# Minimum direct gap, electron affinity and surface energy of films that contain antimony

Each row is one of 19 films that contain antimony. The columns give the minimum direct gap, electron affinity and surface energy. These are calculated values, obtained with PBE in GPAW.

| crystal | crystal structure | film | minimum direct gap (eV) | electron affinity (eV) | surface energy (J/m²) |
|---|---|---|---|---|---|
| Al4InSb5(100) | Imm2 | 4.5 Å | 1.4 | 3.684 | 0.42 |
| InSb3Te4Se2(010) | Cm | 4.2 Å | 1.4 | 3.684 | 0.11 |
| AlGaInSb3(11-20) | P3m1 | 4.5 Å | 1.3 | 3.774 | 0.35 |
| AlSb(110) | zinc blende | 15.4 Å | 1.3 | 4.218 | 0.55 |
| Al2GaSbAs2(11-20) | P3m1 | 8.4 Å | 1.3 | 4.068 | 0.54 |
| MgSiSb2(010) | Pna2_1 | 13.5 Å | 1.0 | 4.082 | 0.38 |
| GaInSb2(11-20) | P3m1 | 9.1 Å | 1.0 | 3.822 | 0.31 |
| KMgSb(100) | P4/nmm | 9.7 Å | 1.0 | 2.577 | 0.41 |
| Sb4Te5Se(010) | C2/m | 8.5 Å | 1.0 | 4.070 | 0.22 |
| BaMg2Sb2(10-11) | P-3m1 | 7.4 Å | 1.0 | 3.547 | 0.63 |
| CuSbSe2(010) | Pnma | 10.1 Å | 0.8 | 4.403 | 0.21 |
| In3SbAsP(11-20) | P3m1 | 8.9 Å | 0.8 | 4.035 | 0.38 |
| Ga2InSb2As(11-20) | P3m1 | 8.8 Å | 0.8 | 3.950 | 0.34 |
| In3Sb2P(11-20) | P3m1 | 6.8 Å | 0.7 | 4.324 | 0.39 |
| Na3Li3Sb2(11-20) | P3m1 | 7.6 Å | 0.7 | 2.676 | 0.35 |
| LiZnSb(10-10) | P6_3mc | 15.5 Å | 0.7 | 3.822 | 0.79 |
| BaCd2BiSb(11-20) | P3m1 | 9.9 Å | 0.4 | 3.283 | 0.35 |
| LiSbSe2(010) | Cm | 8.6 Å | 0.4 | 4.523 | 0.17 |
| GaInSbAs(100) | Pmm2 | 15.3 Å | 0.3 | 4.248 | 0.38 |

- The surface energy is highest for LiZnSb(10-10) and lowest for InSb3Te4Se2(010). The values are 0.79 J/m² and 0.11 J/m².
- In this table, the electron affinity says little about the surface energy.
- 4 crystals in the table contain selenium. Their mean surface energy is 0.18 J/m², against 0.44 J/m² for the rest.